### Band gap and effective hole mass across crystals that contain bismuth

Below you'll find band gap and effective hole mass for 14 crystals that contain bismuth. These are calculated values. I used VASP 6.6.1 with r2SCAN+rVV10. The structures were relaxed with PBE+D3(BJ) before these calculations. The mean atomic mass column comes straight from the formula, not from the calculations.

```
crystal              band gap (eV)  mean atomic mass (u)  hole mass (mₑ)
Bi3Sb4AsTe6Se6 (Pm)          0.306                 121.4           0.374
BiSbSe3 (C2/m)               0.348                 113.5           0.225
BiSb3Te2Se4 (Pm)             0.384                 114.5           0.119
BiSb3S6 (R3m)                0.424                  76.7           0.296
Bi2Sb2Te2Se3S (R3m)          0.663                 118.6           0.149
Bi2Sb2Te2Se3S (Cm)           0.690                 118.6           0.164
BiI (C2/m)                   0.827                 167.9           0.350
InBi2SbS6 (R3m)              0.837                  84.7           0.575
ScBiTeSe2 (R3m)              0.860                 107.9           0.234
Sc2Bi2Te3S3 (Cm)             0.943                  98.7           0.432
Y2Bi2Te3Se3 (Cm)             1.139                 121.5           0.345
BiSCl (Pnma)                 2.065                  92.2           0.693
BiSbI6 (R3)                  2.379                 136.5           1.352
Bi2I3Br3 (Cm)                2.595                 129.8           0.794
```

Crystals with a larger effective hole mass mostly have a larger band gap as well. It's a tendency, not a rule. Bi2Sb2Te2Se3S (Cm) and Bi3Sb4AsTe6Se6 are a counterexample. With 0.374 mₑ against 0.164 mₑ, Bi3Sb4AsTe6Se6 has the larger effective hole mass. But its band gap is smaller: 0.306 eV, against 0.690 eV for Bi2Sb2Te2Se3S (Cm). Likewise for InBi2SbS6 and Y2Bi2Te3Se3. For InBi2SbS6 the effective hole mass is 0.575 mₑ, for Y2Bi2Te3Se3 it is 0.345 mₑ. So InBi2SbS6 has the larger effective hole mass. But the band gap of InBi2SbS6 (0.837 eV) is smaller than that of Y2Bi2Te3Se3 (1.139 eV). The mean effective hole mass is 0.832 mₑ for the 3 crystals that contain iodine. For all others it is 0.328 mₑ. The largest effective hole mass in the table belongs to BiSbI6 (1.352 mₑ). The smallest belongs to BiSb3Te2Se4 (0.119 mₑ).